## Computed minimum direct gap and effective electron mass of selected crystals that contain sulfur

The table below lists the minimum direct gap and effective electron mass of 13 crystals that contain sulfur, calculated with PBEsol in CP2K. Structural relaxation was done beforehand, with r2SCAN. Unlike the other columns, the mean atomic mass was not calculated. It is fixed by the formula of each crystal.

```json
[
  {"crystal": "Na2SO4", "structure": "Fddd", "mean atomic mass (u)": 20.3, "minimum direct gap (eV)": 5.19, "electron mass (mₑ)": 0.5},
  {"crystal": "NaLiH2S2", "structure": "Pm", "mean atomic mass (u)": 16.0, "minimum direct gap (eV)": 3.17, "electron mass (mₑ)": 0.5},
  {"crystal": "NaAgH2S2", "structure": "Pm", "mean atomic mass (u)": 32.8, "minimum direct gap (eV)": 1.51, "electron mass (mₑ)": 0.3},
  {"crystal": "NaCuH2S2", "structure": "Pm", "mean atomic mass (u)": 25.4, "minimum direct gap (eV)": 1.43, "electron mass (mₑ)": 0.3},
  {"crystal": "KAuH2S2", "structure": "Pm", "mean atomic mass (u)": 50.4, "minimum direct gap (eV)": 1.30, "electron mass (mₑ)": 0.2},
  {"crystal": "Zn3Te2S", "structure": "Cmc2_1", "mean atomic mass (u)": 80.6, "minimum direct gap (eV)": 1.29, "electron mass (mₑ)": 0.1},
  {"crystal": "NaAuH2S2", "structure": "Pm", "mean atomic mass (u)": 47.7, "minimum direct gap (eV)": 1.08, "electron mass (mₑ)": 0.2},
  {"crystal": "LuScAl2S6", "structure": "P2_1/c", "mean atomic mass (u)": 46.6, "minimum direct gap (eV)": 1.04, "electron mass (mₑ)": 1.3},
  {"crystal": "AlAuSeS", "structure": "I2_12_12_1", "mean atomic mass (u)": 83.7, "minimum direct gap (eV)": 1.04, "electron mass (mₑ)": 0.2},
  {"crystal": "HgPb3S4", "structure": "P3m1", "mean atomic mass (u)": 118.8, "minimum direct gap (eV)": 0.81, "electron mass (mₑ)": 0.2},
  {"crystal": "CdCu2SiSeS3", "structure": "Cm", "mean atomic mass (u)": 55.3, "minimum direct gap (eV)": 0.74, "electron mass (mₑ)": 0.1},
  {"crystal": "Cd3HgS4", "structure": "P3m1", "mean atomic mass (u)": 83.3, "minimum direct gap (eV)": 0.43, "electron mass (mₑ)": 0.1},
  {"crystal": "Nb2S5", "structure": "Pbam", "mean atomic mass (u)": 49.4, "minimum direct gap (eV)": 0.43, "electron mass (mₑ)": 0.4}
]
```

The minimum direct gap does not change in one direction along the series NaCuH2S2 1.43 eV, NaAgH2S2 1.51 eV, NaAuH2S2 1.08 eV, even though only one element is replaced down its group. There is a general tendency for the minimum direct gap to fall as the mean atomic mass rises: a higher mean atomic mass mostly goes with a smaller minimum direct gap.

Compare AlAuSeS with Nb2S5: AlAuSeS has the higher mean atomic mass (83.7 u against 49.4 u) but the larger minimum direct gap (1.04 eV against 0.43 eV). Comparing KAuH2S2 with LuScAl2S6 gives another counter-example: the mean atomic mass of KAuH2S2 is 50.4 u and that of LuScAl2S6 is 46.6 u, so KAuH2S2 has the higher mean atomic mass, but its minimum direct gap is larger, at 1.30 eV against 1.04 eV. The 5 crystals that contain sodium have a mean minimum direct gap of 2.48 eV, compared with 0.89 eV for the others.